Data on density and mean nearest-neighbour distance for elemental crystals

For each of 20 elemental crystals, the table gives density and mean nearest-neighbour distance. The values come from calculations with PBEsol, carried out in VASP 6.6.1.

<table>
<tr><th>crystal</th><th>structure</th><th>density (g/cm³)</th><th>mean nearest-neighbour distance (Å)</th></tr>
<tr><td>Rh</td><td>bcc</td><td>12.3</td><td>2.624</td></tr>
<tr><td>Be</td><td>bcc</td><td>1.9</td><td>2.161</td></tr>
<tr><td>Al</td><td>P6_3/mmc</td><td>2.8</td><td>2.824</td></tr>
<tr><td>W</td><td>fcc</td><td>19.1</td><td>2.828</td></tr>
<tr><td>Ga</td><td>R-3m</td><td>5.4</td><td>2.519</td></tr>
<tr><td>Se</td><td>Pm-3m</td><td>6.0</td><td>2.788</td></tr>
<tr><td>Mn</td><td>bcc</td><td>8.8</td><td>2.380</td></tr>
<tr><td>Bi</td><td>P4/nmm</td><td>10.4</td><td>3.227</td></tr>
<tr><td>Co</td><td>P4_132</td><td>9.3</td><td>2.338</td></tr>
<tr><td>Mn</td><td>P4_132</td><td>8.7</td><td>2.327</td></tr>
<tr><td>In</td><td>bcc</td><td>7.4</td><td>3.228</td></tr>
<tr><td>Ga</td><td>bcc</td><td>6.5</td><td>2.857</td></tr>
<tr><td>Zn</td><td>P6/mmm</td><td>7.4</td><td>2.565</td></tr>
<tr><td>As</td><td>bcc</td><td>6.9</td><td>2.866</td></tr>
<tr><td>Li</td><td>Cmcm</td><td>0.6</td><td>3.044</td></tr>
<tr><td>Fe</td><td>bcc</td><td>8.6</td><td>2.414</td></tr>
<tr><td>Ta</td><td>P4_2/mnm</td><td>16.6</td><td>2.705</td></tr>
<tr><td>Ce</td><td>fcc</td><td>9.8</td><td>3.229</td></tr>
<tr><td>Ba</td><td>fcc</td><td>3.9</td><td>4.354</td></tr>
<tr><td>Si</td><td>C2/m</td><td>2.2</td><td>2.337</td></tr>
</table>

The mean nearest-neighbour distance is largest for Ba (4.354 Å) and smallest for Be (2.161 Å). The data give no consistent trend of mean nearest-neighbour distance with density.